Gallium vacancies: defect formation energy, maximum shift of a host atom and outward shift of the neighbours

We use UPET with PET-OMat-S to calculate the defect formation energy, maximum shift of a host atom and outward shift of the neighbours of 11 gallium vacancies. The table shows the results.

| crystal | crystal structure | defect | defect formation energy (eV) | max. shift of a host atom (Å) | mean outward shift of neighbours (Å) |
|---|---|---|---|---|---|
| Mn3Ga | I4/mmm | Ga vacancy, cell of 31 atoms | 2.42 | 0.09 | -0.056 |
| AlGa4As4P | Cm | Ga vacancy (site 1 of 4), cell of 29 atoms | 3.22 | 0.24 | -0.227 |
| Ga2AsP | P-4m2 | Ga vacancy, cell of 31 atoms | 3.44 | 0.32 | -0.203 |
| Ga2InAsP2 | Imm2 | Ga vacancy, cell of 29 atoms | 3.63 | 0.37 | -0.181 |
| AlGa3AsP3 | R3m | Ga vacancy, cell of 31 atoms | 4.05 | 0.38 | -0.160 |
| Al2GaInP4 | P3m1 | Ga vacancy, cell of 31 atoms | 4.16 | 0.16 | -0.030 |
| AlGa3In2P6 | P3m1 | Ga vacancy (site 2 of 3), cell of 35 atoms | 4.19 | 0.08 | -0.012 |
| GaIn3P4 | P-43m | Ga vacancy, cell of 31 atoms | 4.31 | 0.22 | -0.216 |
| AlGa5N6 | Cm | Ga vacancy (site 1 of 5), cell of 23 atoms | 7.08 | 0.19 | 0.164 |
| Ga2InN3 | Cm | Ga vacancy (site 1 of 4), cell of 23 atoms | 7.14 | 0.26 | 0.225 |
| Ga2O3 | R-3c | Ga vacancy, cell of 39 atoms | 8.56 | 0.27 | 0.183 |

At 0.225 Å, the outward shift of the neighbours of the Ga vacancy in Ga2InN3 is the largest outward shift of the neighbours in the table. The smallest outward shift of the neighbours belongs to the Ga vacancy in AlGa4As4P, with -0.227 Å. Crystals with a higher defect formation energy tend to have a larger outward shift of the neighbours as well. Compared with the Ga vacancy in Mn3Ga, the Ga vacancy in GaIn3P4 goes against the trend. It has a higher defect formation energy, 4.31 eV instead of 2.42 eV, and still its outward shift of the neighbours of -0.216 Å is smaller than the -0.056 Å of the Ga vacancy in Mn3Ga.

These energies describe neutral defects, with atoms exchanged with the pure elements.